Debye temperature and basal-plane lattice thermal conductivity at 300 K of 9 crystals of four elements, from PBEsol calculations in the unnamed code.

| crystal | structure | elastic Debye temperature (K) | basal-plane lattice thermal conductivity at 300 K (W/(m K)) |
|---|---|---|---|
| Ba3Zr2TiO9 | P-3m1 | 554.24 | 4.91 |
| Al3SbAsP | P3m1 | 367.87 | 30.84 |
| Ga2InSbAs2 | P3m1 | 258.83 | 8.03 |
| Al3GaInSb5 | R3m | 254.10 | 15.18 |
| In3SbAsP | P3m1 | 229.41 | 10.43 |
| Mg2AlAgSe4 | I-42m | 226.67 | 2.47 |
| ZnCd3Te2Se2 | P3m1 | 182.62 | 4.86 |
| Cd4HgTe3Se2 | R3m | 159.51 | 2.23 |
| Tl2CuAgTe4 | I-4 | 149.81 | 2.85 |

Of all entries, Al3SbAsP has the highest basal-plane lattice thermal conductivity at 300 K and Cd4HgTe3Se2 the lowest basal-plane lattice thermal conductivity at 300 K, with 30.84 W/(m K) and 2.23 W/(m K). On the whole, the higher the Debye temperature, the higher the basal-plane lattice thermal conductivity at 300 K. An exception is Ba3Zr2TiO9: its Debye temperature is higher than that of Al3GaInSb5 (554.24 K against 254.10 K), yet its basal-plane lattice thermal conductivity at 300 K is lower (4.91 W/(m K) against 15.18 W/(m K)). Crystals that contain antimony (4 of them) average 16.12 W/(m K) in basal-plane lattice thermal conductivity at 300 K, against 3.46 W/(m K) for the others.